# Summary of density, density of states near the Fermi level and volume per atom across crystals that contain tungsten

Calculated density, density of states near the Fermi level and volume per atom for 9 crystals that contain tungsten are tabulated here. Method: PBE, program: CP2K. Mean atomic mass comes from the formula alone, not from the calculations.

| crystal | structure | density (g/cm³) | mean atomic mass (u) | DOS within 0.2 eV of the Fermi level (states/eV per atom) | volume per atom (Å³) |
|---|---|---|---|---|---|
| TiNi3Ir3W | Pmm2 | 15.28 | 123 | 0.582 | 13.372 |
| HfWC2 | P-3m1 | 13.63 | 97 | 0.401 | 11.770 |
| WP2 | C2/m | 9.17 | 82 | 0.307 | 14.836 |
| TaGa6W | C2/m | 10.24 | 98 | 0.447 | 15.876 |
| AgW | CsCl type | 14.58 | 146 | 1.281 | 16.609 |
| NbW | R-3m | 13.16 | 138 | 1.155 | 17.462 |
| ZnWO3 | R-3c | 9.08 | 59 | 0.427 | 10.867 |
| TiVW2Si4 | Pmm2 | 8.24 | 72 | 0.560 | 14.576 |
| Nb3WSi4 | Pm | 7.80 | 72 | 0.595 | 15.297 |

Where the volume per atom is larger, the density of states near the Fermi level is higher in most cases. Not every pair follows this. For WP2 the volume per atom is 14.836 Å³, for TiNi3Ir3W it is 13.372 Å³, yet the density of states near the Fermi level of WP2, at 0.307 states/eV per atom, is lower than the 0.582 states/eV per atom of TiNi3Ir3W. The volume per atom spans 10.867 Å³ (ZnWO3) to 17.462 Å³ (NbW).